# Band gap and isotopically pure lattice thermal conductivity at 300 K in a set of crystals of space group P3m1 that contain tellurium

In the following table I have gathered the band gap and isotopically pure lattice thermal conductivity at 300 K of 7 crystals of space group P3m1 that contain tellurium, which were obtained from PBEsol calculations carried out in the unnamed plane-wave code.

```
crystal      band gap (eV)  lattice thermal conductivity at 300 K, single isotopes (W/(m K))
MgHg2Te3             0.000                                                               1.7
Cd3HgTe4             0.175                                                               2.3
ZnCd5Te4Se2          0.261                                                               3.7
MgCd3Te2Se2          0.483                                                               4.0
ZnCd5Te6             0.632                                                               4.1
MgCd2Te3             1.046                                                               4.9
MgZn2Te3             1.309                                                               9.8
```

Of all the crystals in the table, MgZn2Te3 has the largest band gap at 1.309 eV, while MgHg2Te3 has the smallest band gap at 0.000 eV. Every crystal keeps its place in the order whether the table is sorted by isotopically pure lattice thermal conductivity at 300 K or by band gap. The series MgZn2Te3 1.309 eV, MgCd2Te3 1.046 eV, MgHg2Te3 0.000 eV shows a steady fall in band gap as one element is replaced by the next one down its group.